### Calculated band gap and Debye temperature of crystals that contain sulfur

For 7 crystals that contain sulfur we give the band gap and Debye temperature. All values were computed with PBEsol using VASP 6.6.1.

\begin{tabular}{lrrr}
\hline
crystal & structure & band gap (eV) & elastic Debye temperature (K) \\
\hline
MgGeSnS3 & P3m1 & 0.2 & 367.2 \\
NaCuS & P4/nmm & 0.4 & 350.3 \\
BeS2 & Cccm & 1.1 & 334.7 \\
InCdPS & R3m & 0.7 & 260.1 \\
ZnSO4 & F-43m & 4.5 & 250.1 \\
GaInAg2S4 & I-4 & 0.6 & 232.7 \\
Cs4SnS4 & P-43m & 2.3 & 135.0 \\
\hline
\end{tabular}

The Debye temperature ranges from 135.0 K for Cs4SnS4 to 367.2 K for MgGeSnS3. Crystals with a larger band gap mostly have a lower Debye temperature. The tendency does not hold for BeS2 and GaInAg2S4. Although BeS2 has the larger band gap of the two (1.1 eV, 0.6 eV), its Debye temperature of 334.7 K is higher than the 232.7 K of GaInAg2S4.